### Films with (001) faces, calculated work function and density of states near the Fermi level

The work function and density of states near the Fermi level given here for 8 films with (001) faces come from PBEsol calculations in Quantum ESPRESSO.

| crystal | crystal structure | film | work function (eV) | DOS within 0.2 eV of the Fermi level (states/eV per atom) |
|---|---|---|---|---|
| CoP(001) | Pnma | 8.2 Å | 5.138 | 0.4 |
| Ni2Si(001) | Pnma | 14.0 Å | 4.570 | 0.5 |
| WMo2(001) | Fmmm | 13.3 Å | 4.659 | 0.8 |
| Ta3V2C5(001) | – | 11 Å, V at the surface | 4.460 | 0.5 |
| TiTa2C3(001) | Immm | 4.7 Å | 4.242 | 0.7 |
| ScC(001) | rock salt | 18.5 Å | 4.263 | 0.7 |
| Ti(001) | fcc | 8.2 Å | 4.145 | 1.8 |
| Pt2SiGe(001) | – | 7 Å, Ge at the surface | 4.859 | 0.4 |

The work function mostly falls as the density of states near the Fermi level rises, being smaller in crystals whose density of states near the Fermi level is higher. WMo2(001) is an exception: its density of states near the Fermi level is higher than that of Ta3V2C5(001) (0.8 states/eV per atom against 0.5 states/eV per atom), yet its work function is larger (4.659 eV against 4.460 eV).